Films that contain strontium: mean nearest-neighbour distance and surface energy

For 9 films that contain strontium, mean nearest-neighbour distance and surface energy were computed at the PET-OMat-S+D3(BJ) level using UPET and are summarized in the table.

```
crystal,crystal structure,film,mean nearest-neighbour distance (Å),surface energy (J/m²)
SrSb2O6(11-20),P-31m,8.1 Å,2.02,1.428
BaSrO2(11-20),R-3m,5.7 Å,2.56,1.282
SrAlGaSe4(101),P4/nbm,7.2 Å,2.45,0.730
K5Sr2As3(100),I4/mmm,5.4 Å,3.22,0.378
Sr3P2(10-10),P-3m1,4.4 Å,2.93,1.129
SrSiN2(010),P2_1/c,7.3 Å,1.90,1.831
SrZnO2(001),Pnma,16.9 Å,2.09,1.254
Sr2HfO4(010),Pbam,10.3 Å,2.18,1.417
SrAgAs(11-20),P6_3/mmc,6.7 Å,2.77,1.113
```

A higher surface energy is mostly accompanied by a smaller mean nearest-neighbour distance. Compared with SrAlGaSe4(101), Sr3P2(10-10) has a higher surface energy (1.129 J/m² against 0.730 J/m²), while its mean nearest-neighbour distance is larger (2.93 Å against 2.45 Å). The surface energy ranges from 0.378 J/m² for K5Sr2As3(100) to 1.831 J/m² for SrSiN2(010).